Calculated change in volume per atom and substitution energy of aluminium-doped crystals

Listed below are the change in volume per atom and substitution energy of 12 aluminium-doped crystals. The numbers come from calculations with PET-OMat-S as the method and UPET 0.3.1 as the code.

\begin{tabular}{lrrrr}
\hline
crystal & crystal structure & defect & change in volume (\%) & substitution energy (eV) \\
\hline
Ge3Sn2 & Cm & Al-doped, cell of 30 atoms & -0.02 & 0.2 \\
InNi & CsCl type & Al-doped, cell of 32 atoms & -1.24 & -0.8 \\
Ga2CdO4 & spinel & Al-doped, cell of 28 atoms & -1.20 & -2.8 \\
LuInAu2 & Heusler & Al-doped, cell of 32 atoms & -0.76 & -0.3 \\
ZnCdTe2 & Cm & Al-doped, cell of 32 atoms & 0.64 & 0.4 \\
Ti3IrSi4 & Pm & Al-doped, cell of 32 atoms & 0.59 & 0.6 \\
Si3C & P-4m2 & Al-doped, cell of 32 atoms & -0.30 & -0.3 \\
Pd2Pt2Si3Ge & Pm & Al-doped, cell of 32 atoms & -0.43 & -1.0 \\
Fe2Ni & Immm & Al-doped, cell of 27 atoms & 0.10 & -0.7 \\
FeNi4Pd2Pt & P4mm & Al-doped, cell of 32 atoms & -0.69 & -1.6 \\
Cs2PtI6 & Fm-3m & Al-doped, cell of 36 atoms & -0.09 & -1.3 \\
CoNi2RuSi8 & P4/mmm & Al-doped, cell of 24 atoms & 3.48 & 2.0 \\
\hline
\end{tabular}

- The highest substitution energy in this set belongs to Al-doped CoNi2RuSi8 (2.0 eV) and the lowest to Al-doped Ga2CdO4 (-2.8 eV).
- As a rule, where the substitution energy is higher, the change in volume per atom is larger too.
- Al-doped LuInAu2 and Al-doped Cs2PtI6 go against this tendency: Al-doped LuInAu2 has the higher substitution energy (-0.3 eV against -1.3 eV), yet its change in volume per atom is smaller, -0.76 % against -0.09 %.
- A further exception is Al-doped InNi: its substitution energy of -0.8 eV is higher than that of Al-doped FeNi4Pd2Pt (-1.6 eV), yet its change in volume per atom of -1.24 % is smaller than that of Al-doped FeNi4Pd2Pt, which is -0.69 %.
- A mean substitution energy of 0.3 eV is found for the 4 crystals that contain silicon, compared with -0.9 eV for all others.

The energies listed are for neutral defects, where atoms are exchanged with the pure elements.